**Calculated maximum gap near the Fermi level and maximum atomic spin moment of point defects in crystals that contain selenium**

The table below gives the maximum gap near the Fermi level and maximum atomic spin moment of 8 point defects in crystals that contain selenium, all calculated with LDA in GPAW 26.7.0. Bear in mind that the structures were relaxed with a different method, PBEsol, before these runs.

```
crystal,crystal structure,defect,max. gap near the Fermi level (eV),max. spin moment of an atom (μB)
GeAsSe,–,"In-doped, sheet, cell of 24 atoms",1.639,0.051
Zn4SeS3,P-43m,"Ga-doped, cell of 32 atoms",1.306,0.185
Al2SeS,–,"As-doped, sheet, cell of 36 atoms",1.175,0.183
Mg4TeSe3,P-43m,"Bi-doped, cell of 32 atoms",0.856,0.211
Mg3Zn3Se4S2,P-4m2,8.33% Fe,0.829,3.093
VCu3Se4,P-43m,"H interstitial, cell of 33 atoms",0.655,0.639
VAlSe4,I-4,"V-on-Al antisite, +1.2% biaxial strain in the (001) plane, cell of 30 atoms",0.304,0.824
GeSeS,–,"Ge vacancy, sheet, cell of 35 atoms",0.287,0.000
```

The maximum gap near the Fermi level is largest for In-doped GeAsSe, at 1.639 eV, and smallest for the Ge vacancy in GeSeS, at 0.287 eV. I can't see any clear relation between maximum gap near the Fermi level and maximum atomic spin moment in this table.